Below you'll find surface energy and mean nearest-neighbour distance of 14 films that contain aluminium, as calculated with MACE-MPA-0 in MACE.

```
crystal,crystal structure,film,surface energy (J/m²),mean nearest-neighbour distance (Å)
Al4GaSb5(100),Imm2,4.4 Å,0.446,2.65
Al5Sb3As2(100),I-4m2,6.3 Å,0.515,2.54
AlInP2(010),Cm,4.0 Å,0.551,2.35
AlGa3As2P2(010),Cm,8.0 Å,0.647,2.37
ZnAl2(10-10),CdI2 type,14.5 Å,0.777,2.76
MnAlAu2(110),Heusler,6.8 Å,0.847,2.76
Al5In(010),C2/m,4.5 Å,0.882,2.91
Al2CuAg(11-20),R3m,5.8 Å,0.932,2.57
Al2CO(11-20),P-6m2,10.4 Å,1.254,1.95
Al2NiPt(100),P2_1,4.7 Å,1.409,2.49
ZnAlNO(100),Pca2_1,8.2 Å,1.469,1.84
AlFe3(111),Cu3Au type,4.2 Å,1.796,2.46
Mn3Al(110),Fm-3m,4.0 Å,1.877,2.41
AlRu(110),CsCl type,10.6 Å,2.298,2.59
```

In this table, surface energy and mean nearest-neighbour distance don't appear to be related in any clear way. The largest mean nearest-neighbour distance in the table belongs to Al5In(010) at 2.91 Å, and the smallest to ZnAlNO(100) at 1.84 Å.